### Computed bulk modulus, transverse speed of sound, mean nearest-neighbour distance and Poisson's ratio, crystals with the half-Heusler structure

Given: the bulk modulus, transverse speed of sound, mean nearest-neighbour distance and Poisson's ratio of 6 crystals with the half-Heusler structure, as calculated with optB88-vdW in VASP 6.6.1.

| crystal | bulk modulus (GPa) | transverse speed of sound (km/s) | mean nearest-neighbour distance (Å) | Poisson's ratio |
|---|---|---|---|---|
| TaNiSi | 185.5 | 2.631 | 2.46 | 0.3376 |
| NbNiSi | 175.1 | 3.197 | 2.46 | 0.3307 |
| TiPtSi | 164.5 | 2.739 | 2.56 | 0.3238 |
| HfPtSi | 162.0 | 2.314 | 2.64 | 0.3282 |
| ZrPtSi | 154.3 | 2.577 | 2.66 | 0.3280 |
| LiMgBi | 32.4 | 2.082 | 2.95 | 0.2247 |

Where the bulk modulus is higher, the mean nearest-neighbour distance tends to be smaller. Across TiPtSi 164.5 GPa, ZrPtSi 154.3 GPa, HfPtSi 162.0 GPa, where one element moves down its group, the bulk modulus shows no steady trend.